## The band gap, ionisation energy and electron affinity of sheets that contain zirconium as calculated

This table holds calculated band gap, ionisation energy and electron affinity for 7 sheets that contain zirconium. I ran the calculations in VASP at the HSEsol level. I had relaxed the crystal structures with PBE+D3(BJ) before these calculations.

| crystal | form | band gap (eV) | ionisation energy (eV) | electron affinity (eV) |
|---|---|---|---|---|
| ZrTiN2Cl2 | 2 layers | 2.0 | 7.3 | 5.293 |
| ZrNCl | 3 layers | 2.8 | 7.3 | 4.508 |
| ZrSnS4 | single layer | 1.0 | 7.2 | 6.181 |
| ZrS2 | parallel, S over Zr | 1.7 | 7.0 | 5.303 |
| ZrHfS4 | 2 layers | 1.7 | 6.9 | 5.191 |
| ZrHfSe4 | single layer | 1.0 | 6.0 | 5.040 |
| ZrSe2 | 3 layers | 0.8 | 6.0 | 5.185 |

Where the ionisation energy is higher, the band gap tends to be larger too. The tendency does not hold for ZrSnS4 and ZrHfS4. The ionisation energy of ZrSnS4 is higher (7.2 eV against 6.9 eV), but its band gap (1.0 eV) is smaller than that of ZrHfS4 (1.7 eV). In this table the largest band gap belongs to ZrNCl, with 2.8 eV, and the smallest band gap to ZrSe2, with 0.8 eV.